### Sheets that contain tungsten: electron affinity and band gap

Below are 6 sheets that contain tungsten. For each, electron affinity and band gap were calculated with optB88-vdW, using VASP. Before these calculations, the structures had been relaxed with PBE+D3(BJ).

```
crystal,form,electron affinity (eV),band gap (eV)
WSeS,4 layers,3.866,0.85
WSe2,5 layers,4.110,0.97
WMoS4,2 layers,4.427,1.19
WMoTe2Se2,single layer,3.831,1.30
WS2,2 layers,4.184,1.35
WMoSe4,single layer,3.937,1.52
```

The band gap is largest for WMoSe4 (1.52 eV) and smallest for WSeS (0.85 eV). The electron affinity and the band gap show no clear relation in this table. The crystals that contain molybdenum number 3. Their band gap is 1.34 eV on average, against 1.06 eV for the others.